Below are 9 crystals of three elements. For each one, VASP calculations at the AM05 level give the transverse speed of sound, electronic permittivity, effective electron mass and static permittivity shown.

| crystal | structure | transverse speed of sound (km/s) | electronic relative permittivity | electron mass (mₑ) | static relative permittivity |
|---|---|---|---|---|---|
| B3PN2 | I-4m2 | 8.727 | 8.1 | 0.4 | 9.8 |
| Be4SO3 | P-43m | 6.345 | 3.9 | 0.4 | 9.2 |
| Sr2SiO4 | I4/mmm | 3.956 | 3.8 | 0.5 | 16.8 |
| Be4Se3O | P-43m | 3.911 | 6.1 | 0.4 | 9.7 |
| TiSiO4 | F-43m | 3.720 | 2.6 | 3.7 | 4.9 |
| HfGeO4 | I-4m2 | 2.947 | 4.2 | 0.5 | 11.6 |
| TiPdGe | half-Heusler | 2.725 | 21.6 | 1.1 | 26.3 |
| HfPdGe | half-Heusler | 2.386 | 18.4 | 0.6 | 21.8 |
| LiAgF2 | P3m1 | 1.594 | 3.2 | 0.8 | 9.7 |

In general, a higher transverse speed of sound goes with a smaller effective electron mass in this table. TiSiO4 does not fit this tendency: its transverse speed of sound is higher than that of HfPdGe (3.720 km/s against 2.386 km/s), yet its effective electron mass is larger, 3.7 mₑ against 0.6 mₑ. The transverse speed of sound is highest for B3PN2, at 8.727 km/s, and lowest for LiAgF2, at 1.594 km/s.